The table below lists the density of states near the Fermi level, surface energy and mean nearest-neighbour distance of 8 films with (110) faces that contain molybdenum, all calculated with PBEsol in GPAW.

```
crystal        crystal structure    film  DOS within 0.2 eV of the Fermi level (states/eV per atom)  surface energy (J/m²)  mean nearest-neighbour distance (Å)
NbMo(110)              CsCl type   6.8 Å                                                       1.15                  2.966                               2.7213
WMo(110)               CsCl type   8.9 Å                                                       0.83                  3.377                               2.6536
WMo2(110)                 I4/mmm  11.1 Å                                                       0.75                  3.276                               2.6486
Nb2WMo2(110)                C2/m   8.5 Å                                                       0.83                  3.161                               2.6137
Mo(110)                      bcc   4.4 Å                                                       1.06                  3.031                               2.5360
WMoSi3Ge(110)               P4mm   9.1 Å                                                       0.50                  2.320                               2.5359
WMoSi4(110)               P4/mmm   4.5 Å                                                       0.71                  2.421                               2.5197
MoB4(110)                   Immm   7.6 Å                                                       0.26                  2.302                               1.8229
```

There is a general tendency for the mean nearest-neighbour distance to be larger in crystals whose surface energy is higher. Counterexample: WMo2(110), surface energy 3.276 J/m², mean nearest-neighbour distance 2.6486 Å, against NbMo(110), surface energy 2.966 J/m², mean nearest-neighbour distance 2.7213 Å. The surface energy is higher for WMo2(110), the mean nearest-neighbour distance smaller. At the top end of the surface energy range sits WMo(110) with 3.377 J/m², and at the bottom end sits MoB4(110) with 2.302 J/m².